We calculated the outward shift of the neighbours and maximum shift of a host atom of 10 germanium vacancies with LDA, using CP2K, and collected the results in the table below.

<table>
<tr><th>crystal</th><th>crystal structure</th><th>defect</th><th>mean outward shift of neighbours (Å)</th><th>max. shift of a host atom (Å)</th></tr>
<tr><td>SiGe3</td><td>P3m1</td><td>Ge vacancy (site 5 of 6), cell of 31 atoms</td><td>-0.604</td><td>2.31</td></tr>
<tr><td>Ge7Sn</td><td>Pmn2_1</td><td>Ge vacancy (site 1 of 7), cell of 31 atoms</td><td>-0.464</td><td>1.73</td></tr>
<tr><td>Ge3Sn</td><td>P-4m2</td><td>Ge vacancy (next to 2 Ge and 2 Sn), cell of 31 atoms</td><td>-0.368</td><td>0.52</td></tr>
<tr><td>SiGe</td><td>Ama2</td><td>Ge vacancy (next to 3 Ge and 1 Si), cell of 31 atoms</td><td>-0.331</td><td>0.41</td></tr>
<tr><td>SiGeSn</td><td>P3m1</td><td>Ge vacancy (next to 4 Sn), cell of 23 atoms</td><td>-0.325</td><td>0.45</td></tr>
<tr><td>SiGe5</td><td>Imm2</td><td>Ge vacancy (next to 4 Ge), cell of 29 atoms</td><td>-0.318</td><td>0.41</td></tr>
<tr><td>Si3Ge</td><td>P3m1</td><td>Ge vacancy, cell of 35 atoms</td><td>-0.258</td><td>0.30</td></tr>
<tr><td>Si4Ge3Sn</td><td>P3m1</td><td>Ge vacancy (next to 4 Si), cell of 31 atoms</td><td>-0.143</td><td>0.35</td></tr>
<tr><td>Ge4Sb2Te7</td><td>R-3m</td><td>Ge vacancy (site 2 of 2), cell of 51 atoms</td><td>-0.015</td><td>0.33</td></tr>
<tr><td>ScGe2SbTe5</td><td>P3m1</td><td>Ge vacancy (site 2 of 2), cell of 35 atoms</td><td>0.006</td><td>0.44</td></tr>
</table>

Of the crystals listed, the Ge vacancy in SiGe3 had the largest maximum shift of a host atom (2.31 Å) and the Ge vacancy in Si3Ge the smallest (0.30 Å). In general, a larger maximum shift of a host atom went together with a smaller outward shift of the neighbours, although not in every case. Against this tendency, the maximum shift of a host atom of the Ge vacancy in ScGe2SbTe5 (0.44 Å) exceeded that of the Ge vacancy in Si3Ge (0.30 Å), while the outward shift of the neighbours of the Ge vacancy in ScGe2SbTe5, at 0.006 Å, was larger than that of the Ge vacancy in Si3Ge, at -0.258 Å.